Shear modulus, density and elastic constant C12 of crystals of the Cu3Au type

We run optB88-vdW calculations in SIESTA 5.4.2 on 10 crystals of the Cu3Au type and collect their shear modulus, density and elastic constant C12 in the table below.

```
crystal,shear modulus (GPa),density (g/cm³),C12 (GPa)
Pt3Pb,45.65,18.41,156.3
MnPt3,80.94,17.44,181.0
Al3Rh,38.59,5.15,96.3
CoPt3,81.38,18.15,183.7
MnNi3,92.77,8.64,161.3
TiPd3,86.72,10.11,145.5
YPb3,8.70,9.98,46.8
TiZn3,49.80,6.83,84.6
TiPt3,106.73,17.03,187.3
Pt3Sn,58.39,17.20,169.1
```

If we scan the shear modulus column, TiPt3 comes out on top and YPb3 ends up at the bottom. Elastic constant C12 and shear modulus tend to move together here: a higher elastic constant C12 usually comes with a higher shear modulus. Pt3Sn breaks this: its elastic constant C12 is 169.1 GPa against 145.5 GPa for TiPd3, so it has the higher elastic constant C12, yet its shear modulus of 58.39 GPa is lower than the 86.72 GPa of TiPd3. The same thing happens with MnPt3 and MnNi3. Going from MnNi3 to MnPt3, the elastic constant C12 rises from 161.3 GPa to 181.0 GPa, and still the shear modulus of MnPt3, at 80.94 GPa, is lower than the 92.77 GPa of MnNi3.